### Lattice parameters a of crystals of space group P-3m1 that contain bromine

Below are calculated values of the lattice parameters a for 8 crystals of space group P-3m1 that contain bromine, obtained with PET-OMAD-S in UPET 0.3.1. The mean atomic mass needs no calculation, as it follows from the formula alone.

| crystal | a (Å) | mean atomic mass (u) |
|---|---|---|
| KNaBr2 | 4.3047 | 55.47 |
| Na3I2Br | 4.4196 | 67.11 |
| Y3Si2Br | 4.1137 | 67.13 |
| KAgBr2 | 4.2330 | 76.69 |
| KInBr2 | 4.5199 | 78.43 |
| Cs3BrCl2 | 5.8256 | 91.59 |
| Cs2BrCl | 4.9710 | 95.29 |
| Cs3Br2Cl | 5.9119 | 99.00 |

- Across the table, the lattice parameter a ranges from 4.1137 Å for Y3Si2Br to 5.9119 Å for Cs3Br2Cl.
- There is a general tendency for the mean atomic mass to be higher where the lattice parameter a is larger.
- KNaBr2 and Y3Si2Br run against this tendency. Although the lattice parameter a of KNaBr2 is larger, 4.3047 Å as against 4.1137 Å, its mean atomic mass (55.47 u) is lower than that of Y3Si2Br (67.13 u).
- Taken as a group, the 3 crystals that contain chlorine average 5.5695 Å in lattice parameter a, against 4.3182 Å for all other entries.